This table gives 8 crystals of space group Pmm2 with their formation energy and volume per atom, calculated in VASP with PBEsol.

```
crystal    formation energy (eV/atom)  volume per atom (Å³)
GaIn3Sb3N                      0.1261                27.318
In2B2Bi3P                      0.3989                25.707
CuAuICl                       -0.1171                25.442
YGaTe2H2                      -0.4115                19.045
ZrNiSi2                       -0.5728                14.764
MoTeO6                        -1.3886                13.689
ZrSnO4                        -2.6116                12.520
Ta2O5                         -2.8736                12.389
```

GaIn3Sb3N has the largest volume per atom at 27.318 Å³. Ta2O5 has the smallest volume per atom at 12.389 Å³. Crystals with a larger volume per atom mostly have a higher formation energy, with some exceptions.

Compare GaIn3Sb3N and In2B2Bi3P. GaIn3Sb3N has a larger volume per atom (27.318 Å³ vs 25.707 Å³), but its formation energy is lower: 0.1261 eV/atom vs 0.3989 eV/atom. Crystals that contain oxygen (3 of them) average 12.866 Å³ in volume per atom. The others average 22.455 Å³.